# Calculated minimum direct gap and volume per atom of crystals that contain aluminium

Here we compare 12 crystals that contain aluminium in terms of their minimum direct gap and volume per atom. The values were computed with PBE+D3(BJ), using Quantum ESPRESSO. The mean atomic mass is not a result of the calculations. It follows directly from the chemical formula.

```
crystal	structure	minimum direct gap (eV)	mean atomic mass (u)	volume per atom (Å³)
AlHO2	Pnma	5.9	15	7.4
Al5InN6	P31m	3.0	28	11.2
AlGaB2N4	Pmm2	2.8	22	9.8
AlB7N8	Pmm2	2.7	13	9.7
Al5InP6	P31m	2.2	36	21.0
NaAlBr4	Cmmm	2.2	62	27.4
Al3B5N8	Pm	2.1	15	9.7
AlB7N8	Cm	2.0	13	9.5
Al4TeSeS2	R3m	1.1	47	24.2
AlInAsP	Pmm2	1.1	62	24.0
AlGaIn2N4	Pmm2	0.8	48	12.9
AlInAs2	P-4m2	0.7	73	25.4
```

The volume per atom spans a range from 7.4 Å³ for AlHO2 to 27.4 Å³ for NaAlBr4. As a rule, crystals with a larger volume per atom also tend to have a higher mean atomic mass, though the tendency is not strict. A counterexample is provided by AlB7N8 (Pmm2) and AlHO2. With a volume per atom of 9.7 Å³, AlB7N8 (Pmm2) lies above AlHO2 at 7.4 Å³, but its mean atomic mass, at 13 u, is lower than the 15 u found for AlHO2.